For 9 crystals of space group Pm-3m that contain carbon, the density, formation energy and lattice parameter a were calculated with SevenNet-l3i5, using SevenNet 0.13.0, and are collected in the table that follows.

```
crystal  density (g/cm³)  formation energy (eV/atom)  a (Å)
V4CN3               6.09                      -0.873  4.127
Zr4C3N              6.64                      -1.111  4.700
Ti4C3N              4.96                      -1.167  4.324
Y3GaC               5.01                      -0.515  4.871
W3SnC              14.82                       0.334  4.244
Ta4CN3             14.86                      -0.839  4.430
Ti3AlC              4.15                      -0.665  4.181
ErRh3C             11.19                      -0.574  4.169
Nb4CN3              7.95                      -0.824  4.463
```

No clear tendency links the lattice parameter a with the formation energy in this set of crystals. The lattice parameter a ranges from 4.127 Å for V4CN3 to 4.871 Å for Y3GaC. The series V4CN3 4.127 Å, Nb4CN3 4.463 Å, Ta4CN3 4.430 Å differs only in one element, taken from successive rows of the same group. Along it, the lattice parameter a does not vary monotonically.